### Mean nearest-neighbour distance and surface energy of films that contain tantalum

The table lists the mean nearest-neighbour distance and surface energy of 18 films that contain tantalum. All values were calculated with r2SCAN in VASP 6.6.1.

| crystal | crystal structure | film | mean nearest-neighbour distance (Å) | surface energy (J/m²) |
|---|---|---|---|---|
| Mg2TaN3(010) | C2/m | 4.6 Å | 2.067 | 3.76 |
| Ta2MoCN2(010) | Amm2 | 13.6 Å | 2.042 | 3.54 |
| Ta3NbC4(010) | C2/m | 4.7 Å | 2.171 | 3.53 |
| Ta5NbC3N3(010) | Amm2 | 13.6 Å | 2.069 | 3.35 |
| TaNbN2(11-20) | P-6m2 | 5.9 Å | 2.107 | 3.23 |
| TaMoC2(11-20) | P-6m2 | 4.4 Å | 2.087 | 3.17 |
| Ta3WN4(100) | Imm2 | 4.4 Å | 2.099 | 3.15 |
| TaNiB2(001) | Pnma | 12.2 Å | 1.988 | 3.13 |
| ScTaN2(11-20) | P6_3/mmc | 7.6 Å | 2.096 | 3.01 |
| TaNi3(001) | Pmmn | 13.5 Å | 2.482 | 2.78 |
| TaB2(11-20) | P6/mmm | 4.6 Å | 1.980 | 2.60 |
| TaC(110) | zinc blende | 10.2 Å | 2.043 | 2.40 |
| HfTaB2(110) | P4/mmm | 7.0 Å | 2.311 | 2.34 |
| Ta2CoO6(001) | P4_2/mnm | 9.0 Å | 1.881 | 2.31 |
| TaNbC2(11-20) | P-6m2 | 5.5 Å | 2.078 | 2.25 |
| TaNbP2(010) | Pc | 4.7 Å | 2.487 | 2.12 |
| TaWO4(010) | Cmmm | 3.5 Å | 1.969 | 1.58 |
| TiTaSi2Ge2(110) | F222 | 4.2 Å | 2.561 | 1.29 |

The mean nearest-neighbour distance ranges from 1.881 Å for Ta2CoO6(001) to 2.561 Å for TiTaSi2Ge2(110). A clear link between mean nearest-neighbour distance and surface energy is not seen here.